Oxygen interstitials: computed density of states near the Fermi level and defect formation energy

We calculated the density of states near the Fermi level and defect formation energy of 12 oxygen interstitials. The method was r2SCAN, and the program was VASP 6.6.1. The results are in the table.

```
crystal,crystal structure,defect,DOS within 0.4 eV of the Fermi level (states/eV per atom),defect formation energy (eV)
TiB2,P6/mmm,"O interstitial, cell of 25 atoms",0.18,2.6
ScHf6N8,Fm-3m,"O interstitial, cell of 31 atoms",0.14,0.8
Cu3Se2,P-42_1m,"O interstitial, cell of 31 atoms",0.53,0.0
Ta2BP,R-3m,"O interstitial, cell of 29 atoms",0.33,-0.8
IrO2,P4_2/mnm,"O interstitial, cell of 25 atoms",0.45,5.0
Zr2Ga,I4/mcm,"O interstitial, cell of 25 atoms",0.79,-5.3
Ti6NO2,P-31m,"O interstitial, cell of 28 atoms",0.57,-5.0
NbWMoSi6,Fmm2,"O interstitial, cell of 28 atoms",0.23,1.0
CaRh2,cubic Laves,"O interstitial, cell of 25 atoms",0.75,-1.5
YB2,P6/mmm,"O interstitial, cell of 25 atoms",0.25,-2.3
TaNbCN,Pmm2,"O interstitial, cell of 33 atoms",0.43,-0.4
Nb15In,Pm-3m,"O interstitial, cell of 33 atoms",0.97,-3.8
```

The highest density of states near the Fermi level belonged to the O interstitial in Nb15In. It came to 0.97 states/eV per atom. The lowest belonged to the O interstitial in ScHf6N8, at 0.14 states/eV per atom. A higher defect formation energy generally went with a lower density of states near the Fermi level. This was a tendency, not a strict rule.

An exception appeared with the O interstitial in Cu3Se2. Its defect formation energy of 0.0 eV exceeded the -2.3 eV of the O interstitial in YB2. Its density of states near the Fermi level of 0.53 states/eV per atom was nonetheless higher than that of the O interstitial in YB2, which was 0.25 states/eV per atom. The mean density of states near the Fermi level was 0.25 states/eV per atom for the 3 crystals that contain boron. It was 0.54 states/eV per atom for all other crystals. The defects carried no charge. Their energies assumed atoms were exchanged with the pure elements.